For 6 crystals that contain molybdenum, I calculated the volume per atom and density with PBE+D3(BJ) in VASP 6.6.1, and the results are in the table below. Keep in mind that the mean atomic mass comes from the formula, not from the calculations.

```
crystal,structure,volume per atom (Å³),density (g/cm³),mean atomic mass (u)
Re3MoTe8,Pm,24.3,9.529,139.61
Re2Mo2Te5S3,Pm,21.9,8.195,108.21
HfMoTe2S2,P3m1,22.4,7.322,98.96
MoPI,P-6m2,19.7,7.134,84.61
MoTeS,R3m,20.1,7.027,85.20
MoO2,P6_3/mmc,11.4,6.213,42.65
```

On the whole, the density rises with the mean atomic mass in this table. MoTeS doesn't follow this. Its mean atomic mass is higher than that of MoPI (85.20 u against 84.61 u), yet its density, 7.027 g/cm³, is lower than the 7.134 g/cm³ of MoPI. The highest density belongs to Re3MoTe8 (9.529 g/cm³), while MoO2 has the lowest (6.213 g/cm³).